Entropy at 298 K, band gap, heat capacity at 300 K and Debye temperature computed for crystals that contain zinc

The data set contains 18 crystals that contain zinc. For each, the entropy at 298 K, band gap, heat capacity at 300 K and Debye temperature were calculated with PBEsol, using Quantum ESPRESSO 7.5.

```
crystal,entropy at 298 K (J/(K·mol of atoms)),band gap (eV),isobaric heat capacity at 300 K (J/(K·mol of atoms)),elastic Debye temperature (K)
YZnPb (half-Heusler),46.03,0.00,25.60,164
Y3Zn2Tl (P-3m1),44.37,0.00,25.27,258
Zn2SO (P-4m2),26.49,0.51,21.68,362
HfZn3 (Cu3Au type),38.57,0.00,24.94,299
Sr2ZnN2 (I4/mmm),28.28,0.81,21.87,350
ZnPdF6 (R-3),23.49,1.60,20.91,335
Zn3HgS4 (P-43m),32.74,1.23,22.85,278
Sc2ZnCd (Heusler),38.31,0.00,24.90,326
ZnCdSe2 (P-4m2),39.72,0.70,23.95,220
BaZn2Si2 (I4/mmm),33.90,0.00,23.91,377
ZnBeSe2 (P-4m2),28.84,2.36,22.01,343
Zn3CdTe4 (P-43m),42.53,1.01,24.25,204
TiZnIr2 (P4/mmm),32.48,0.00,23.83,345
ZnBe2Cu3 (P-3m1),27.53,0.00,22.61,441
ZnAl2Se4 (I-4),33.02,2.18,22.91,280
ZnSe (zinc blende),36.09,1.25,23.75,274
Zn3HgTe4 (P-43m),43.80,0.64,24.29,194
TiZn3 (Cu3Au type),33.32,0.00,24.56,369
```

A higher heat capacity at 300 K goes, for most of the crystals, with a higher entropy at 298 K. The tendency does not hold for HfZn3 and Zn3HgTe4. Although the heat capacity at 300 K of HfZn3 is higher (24.94 J/(K·mol of atoms) compared with 24.29 J/(K·mol of atoms)), its entropy at 298 K, 38.57 J/(K·mol of atoms), is lower than that of Zn3HgTe4, 43.80 J/(K·mol of atoms). Within the table, the entropy at 298 K is highest for YZnPb, at 46.03 J/(K·mol of atoms), and lowest for ZnPdF6, at 23.49 J/(K·mol of atoms).